### Calculated lattice parameter c, mean nearest-neighbour distance and density for crystals of space group P4/mmm that contain selenium

We ran AM05 calculations in Quantum ESPRESSO for 6 crystals of space group P4/mmm that contain selenium. The table shows the resulting lattice parameter c, mean nearest-neighbour distance and density. Note on the mass column: these values come from the formulas, not from the calculations.

| crystal | c (Å) | mean atomic mass (u) | mean nearest-neighbour distance (Å) | density (g/cm³) |
|---|---|---|---|---|
| LiInSe | 5.43 | 67 | 2.653 | 4.46 |
| ZnPbSeS | 5.76 | 96 | 2.794 | 7.09 |
| CdPbSeS | 5.86 | 108 | 2.877 | 7.37 |
| Hg2TeSe | 5.87 | 152 | 2.935 | 9.97 |
| HgPbSeS | 5.92 | 130 | 2.875 | 8.80 |
| Pb2TeSe | 6.31 | 155 | 3.153 | 8.22 |

The lattice parameter c ranges from 5.43 Å for LiInSe to 6.31 Å for Pb2TeSe. Crystals with a larger lattice parameter c mostly have a higher mean atomic mass as well. HgPbSeS breaks the pattern when set beside Hg2TeSe. Its lattice parameter c is larger (5.92 Å against 5.87 Å). Its mean atomic mass, however, is lower (130 u against 152 u). CdPbSeS and Hg2TeSe have nearly the same lattice parameter c, 5.86 Å and 5.87 Å. Their mean atomic mass differs clearly: 108 u against 152 u. One element moves down its group in ZnPbSeS 5.76 Å, CdPbSeS 5.86 Å, HgPbSeS 5.92 Å. Each step raises the lattice parameter c.